Effective electron mass and minimum direct gap for a set of crystals that contain phosphorus

Calculations with PBE+D3(BJ) in VASP 6.6.1 were carried out for 9 crystals that contain phosphorus, and the resulting effective electron mass and minimum direct gap are collected in the table. The column with the mean atomic mass is derived from the formula, not from the calculated results.

| crystal | mean atomic mass (u) | electron mass (mₑ) | minimum direct gap (eV) |
|---|---|---|---|
| AsPO4 (Pnma) | 28.32 | 1.2 | 4.842 |
| BPO4 (I222) | 17.63 | 0.6 | 6.257 |
| AuSbP2Se6 (C2) | 85.45 | 0.5 | 0.929 |
| CaMgPI (R3m) | 55.56 | 0.5 | 2.363 |
| Al2PBr (R3m) | 41.21 | 0.4 | 0.918 |
| ZnAl2P2I2 (Fmm2) | 62.16 | 0.3 | 1.376 |
| SiPbAsP (R3m) | 85.30 | 0.3 | 0.862 |
| AlGa2B3P6 (Amm2) | 32.06 | 0.2 | 0.906 |
| Al4SbAs2P (Amm2) | 51.31 | 0.2 | 0.687 |

The mean effective electron mass is 0.3 mₑ for the 4 crystals that contain aluminium and 0.6 mₑ for all others in the table. A larger minimum direct gap mostly goes together with a larger effective electron mass in this table. An exception is found for ZnAl2P2I2 and Al2PBr: ZnAl2P2I2 has the larger minimum direct gap of the two (1.376 eV against 0.918 eV), yet its effective electron mass is smaller (0.3 mₑ against 0.4 mₑ).